For 17 crystals that contain sulfur, the band gap, mean nearest-neighbour distance and density were calculated with PBE+D3 using SIESTA 5.4.2. The results are collected in the following table. The mean atomic mass is derived from the formula alone and does not come from the calculations.

| crystal | structure | band gap (eV) | mean nearest-neighbour distance (Å) | density (g/cm³) | mean atomic mass (u) |
|---|---|---|---|---|---|
| Hg5TeSeS3 | R3m | 0.0 | 2.6053 | 7.668 | 130.6 |
| BiSbTe2S | Cm | 0.2 | 2.9562 | 6.577 | 123.6 |
| Cd2HgS3 | P6_3mc | 0.7 | 2.5265 | 5.794 | 86.9 |
| InAgTeS | I2_12_12_1 | 0.4 | 2.5996 | 5.545 | 95.6 |
| SnSeS | P3m1 | 0.6 | 2.6769 | 5.165 | 76.6 |
| Zn3HgS4 | Pm | 1.3 | 2.3660 | 5.126 | 65.6 |
| Cd7Se2S5 | I-4m2 | 1.0 | 2.5686 | 4.951 | 78.9 |
| Ga4Se3S | P3m1 | 0.8 | 2.4594 | 4.608 | 68.5 |
| ZnIn2S4 | R3m | 0.3 | 2.4665 | 4.323 | 60.5 |
| Mg3HgTeS3 | Cm | 1.1 | 2.5205 | 4.013 | 62.2 |
| Ca3Se2S | P-6m2 | 2.0 | 2.9089 | 3.428 | 51.7 |
| RbGaS2 | C2/c | 3.0 | 2.6042 | 3.091 | 54.8 |
| BeS | zinc blende | 3.1 | 2.0931 | 2.415 | 20.5 |
| SiS2 | P2_1/c | 2.8 | 2.1601 | 2.208 | 30.7 |
| SiS2 | Ibam | 2.5 | 2.1651 | 2.080 | 30.7 |
| MgS | P6_3mc | 3.5 | 2.4613 | 2.034 | 28.2 |
| K2S | antifluorite | 2.5 | 3.1997 | 1.815 | 36.8 |

The largest band gap in the table belongs to MgS, at 3.5 eV. The smallest belongs to Hg5TeSeS3, at 0.0 eV. In most cases, a crystal with a larger band gap has a lower mean atomic mass. Cd7Se2S5 and ZnIn2S4 run against this tendency. Cd7Se2S5 has the larger band gap of the two (1.0 eV against 0.3 eV), yet its mean atomic mass is higher (78.9 u against 60.5 u).